Calculated surface energy relative to the bulk and H2 and band gap of films with (010) faces

This table holds 11 films with (010) faces. The surface energy relative to the bulk and H2 and band gap shown for each were calculated with PBE in GPAW 26.7.0.

```
crystal        crystal structure              film  surface energy against bulk and H2 (J/m²)  band gap (eV)
Si5Ge(010)                  Imm2  11.7 Å, H-capped                                      0.139            1.0
Si3GeSn2(010)                 Cm   8.2 Å, H-capped                                      0.162            0.9
Si3Ge(010)                P2_1/m   3.9 Å, H-capped                                      0.181            2.8
Si4GeSn(010)                Imm2   6.1 Å, H-capped                                      0.189            1.1
SiGe(010)                   Amm2  13.9 Å, H-capped                                      0.229            0.9
Si2Ge3Sn(010)               Imm2  12.3 Å, H-capped                                      0.241            0.6
Si2Sn(010)                  Imm2  12.4 Å, H-capped                                      0.293            0.6
SiGe3Sn2(010)                 Cm   4.3 Å, H-capped                                      0.321            1.7
SiGe5(010)                  Imm2  18.2 Å, H-capped                                      0.356            0.5
Ge2Sn(010)                  Imm2  19.3 Å, H-capped                                      0.443            0.0
Si7Ge(010)                  Cmm2  19.0 Å, H-capped                                      0.446            0.4
```

In most cases, the crystals whose band gap is larger are those whose surface energy relative to the bulk and H2 is lower. Not every pair fits. The surface energy relative to the bulk and H2 of SiGe3Sn2(010) is higher than that of Si3GeSn2(010) (0.321 J/m² against 0.162 J/m²), although the band gap of SiGe3Sn2(010) is larger (1.7 eV against 0.9 eV). Si3Ge(010) and Si5Ge(010) likewise go against the trend. I get 2.8 eV and 1.0 eV for the band gap of Si3Ge(010) and Si5Ge(010), so Si3Ge(010) has the larger band gap. Its surface energy relative to the bulk and H2, however, is higher: 0.181 J/m² for Si3Ge(010) and 0.139 J/m² for Si5Ge(010). No crystal in the table has a surface energy relative to the bulk and H2 above that of Si7Ge(010) (0.446 J/m²) or below that of Si5Ge(010) (0.139 J/m²).